Crystals of space group P3m1, computed density, mean nearest-neighbour distance and bulk modulus

Calculations with PBEsol in VASP gave density, mean nearest-neighbour distance and bulk modulus for 8 crystals of space group P3m1. The results are listed below.

```
crystal      density (g/cm³)  mean nearest-neighbour distance (Å)  bulk modulus (GPa)
Pb3TeSeS                 8.2                                3.037                  52
InAgSn                   8.4                                2.865                  61
GaIn2Sb3                 5.6                                2.735                  45
Cd2HgTe2Se               6.5                                2.728                  44
Cd5HgTe4Se2              6.1                                2.727                  44
Li2CuHgSb2               7.1                                2.698                  56
Si5Sn                    3.2                                2.384                  79
ScAl2N3                  3.3                                1.922                 176
```

The density is highest for InAgSn (8.4 g/cm³) and lowest for Si5Sn (3.2 g/cm³). Crystals with a larger mean nearest-neighbour distance mostly have a higher density as well. Compare GaIn2Sb3 and Li2CuHgSb2. For GaIn2Sb3, the mean nearest-neighbour distance is 2.735 Å, for Li2CuHgSb2 it is 2.698 Å. So the mean nearest-neighbour distance of GaIn2Sb3 is larger. But the density of GaIn2Sb3, 5.6 g/cm³, is lower than that of Li2CuHgSb2, 7.1 g/cm³.